We computed the maximum shift of a host atom and defect formation energy of 13 silicon vacancies at the PBEsol level in GPAW, and the table gathers the values.

```
crystal	crystal structure	defect	max. shift of a host atom (Å)	defect formation energy (eV)
Si11Ge5	Pm	Si vacancy (site 1 of 11), cell of 31 atoms	0.34	2.384
MoSi2	P6_222	Si vacancy, cell of 26 atoms	0.19	1.169
HfTi2TaSi8	Pm	Si vacancy (site 2 of 8), cell of 23 atoms	0.32	0.589
Si15Ge	Amm2	Si vacancy (site 3 of 11), cell of 31 atoms	0.25	3.333
W2MoSi6	C222	Si vacancy (next to 3 Mo, 5 Si and 2 W), cell of 35 atoms	0.18	1.357
Ba3SrSi8	R32	Si vacancy (site 1 of 2), cell of 23 atoms	0.46	1.097
Si7Ge5	Cm	Si vacancy (site 6 of 7), cell of 35 atoms	0.39	2.727
SiGe5	P-3m1	Si vacancy, cell of 35 atoms	0.62	2.464
Si3Ge2C	Imm2	Si vacancy (next to 1 C), cell of 29 atoms	0.47	2.002
WSi2	I4/mmm	Si vacancy, −0.5% biaxial strain in the (001) plane, cell of 26 atoms	0.13	2.087
Li2Si	R-3m	Si vacancy, cell of 23 atoms	0.59	1.128
SiO2	I-42d	Si vacancy, cell of 23 atoms	0.30	8.024
SiGe	zinc blende	Si vacancy, cell of 31 atoms	0.19	2.864
```

We find no clear relation between the maximum shift of a host atom and the defect formation energy in this table. The Si vacancy in SiO2 has the highest defect formation energy in the table, at 8.024 eV, and the Si vacancy in HfTi2TaSi8 has the lowest defect formation energy, at 0.589 eV. The defects considered here are neutral. Their energies are given for atoms exchanged with the pure elements.